**Crystals of space group I-42m and their calculated formation energy and band gap**

This table gives the formation energy and band gap of 9 crystals of space group I-42m as calculated with PBE in Quantum ESPRESSO. The column of mean atomic mass comes from the formula, not from the calculations.

```
crystal     formation energy (eV/atom)  mean atomic mass (u)  band gap (eV)
Mn2InAgTe4                     −0.2198                105.37           0.94
In4As3P                        −0.2384                 89.38           0.00
Ga4As3P                        −0.3684                 66.83           0.49
BaCaRu2O6                      −1.7344                 47.55           0.00
Li3PSe4                        −0.7701                 45.96           1.87
Al4As3P                        −0.5248                 45.46           1.40
CaTi2PbO6                      −2.7001                 43.90           1.93
BaZrAl2O6                      −2.8587                 37.85           3.04
Li2TiCu2S4                     −0.9268                 35.23           1.47
```

The band gap decreases step by step in the series Al4As3P 1.40 eV, Ga4As3P 0.49 eV, In4As3P 0.00 eV, in which one element descends through its group. Crystals with a larger band gap tend to have a lower mean atomic mass. The band gap of Mn2InAgTe4 is larger than that of BaCaRu2O6, 0.94 eV compared with 0.00 eV, and still its mean atomic mass is higher: 105.37 u for Mn2InAgTe4, 47.55 u for BaCaRu2O6. The tendency is broken by CaTi2PbO6 and Li2TiCu2S4 as well. Here the larger band gap belongs to CaTi2PbO6, 1.93 eV as opposed to 1.47 eV, whereas the mean atomic mass is higher for CaTi2PbO6 (43.90 u) than for Li2TiCu2S4 (35.23 u). If only the 3 crystals that contain arsenic are taken, the mean band gap is 0.63 eV. For the crystals that remain it is 1.54 eV.

Band gaps calculated with PBE are usually smaller than measured ones.